# Calculated volume per atom and density for crystals of 5 elements

We look at 15 crystals of 5 elements in this table. The volume per atom and density were calculated with optB88-vdW, using CP2K.

| crystal | volume per atom (Å³) | density (g/cm³) |
|---|---|---|
| HfTiBrN2Cl (Pm) | 18.9 | 5.4 |
| Sr2Ti2Sb2OF2 (I4/mmm) | 20.0 | 5.2 |
| BaSrZrHfO6 (Pmmm) | 14.6 | 6.7 |
| GaIn3SbAs2P (Pm) | 29.3 | 5.1 |
| ScHfVW2Mo (Cm) | 17.8 | 11.5 |
| Al3GaIn2Sb5As (Cm) | 31.3 | 4.7 |
| ZrTi2TaSi4Ge4 (C222) | 16.3 | 6.5 |
| GeSnSb4Te4Se4 (Cm) | 31.1 | 5.7 |
| Al5GaInAs6P (Cm) | 23.9 | 4.0 |
| HfPt2TeSeS4 (Cm) | 22.6 | 7.4 |
| ZnCdSn2As2P2 (P1) | 26.7 | 4.9 |
| CaYScTe2Se2 (P2/m) | 29.6 | 4.7 |
| BaCaZrHfO6 (F-43m) | 14.4 | 6.3 |
| CsNaYTlCl6 (F-43m) | 30.0 | 3.7 |
| NbW2MoSi6Ge2 (Pm) | 14.6 | 8.2 |

In most cases a larger volume per atom goes with a lower density. Compare GeSnSb4Te4Se4 with Al5GaInAs6P. The volume per atom is 31.1 Å³ for GeSnSb4Te4Se4 and 23.9 Å³ for Al5GaInAs6P. By the tendency, you would expect the opposite of what we find: the density of GeSnSb4Te4Se4 is higher, 5.7 g/cm³ against 4.0 g/cm³. The atoms of GeSnSb4Te4Se4 are heavier on average than those of Al5GaInAs6P: 107 u against 57 u. That is enough to make GeSnSb4Te4Se4 the denser crystal, even with its larger volume per atom. Density is just mean atomic mass divided by volume per atom. ScHfVW2Mo has the highest density in the table, at 11.5 g/cm³. CsNaYTlCl6 has the lowest density, at 3.7 g/cm³. Some of these crystals exist only on paper. Calculations of this kind cannot show which of them can be made.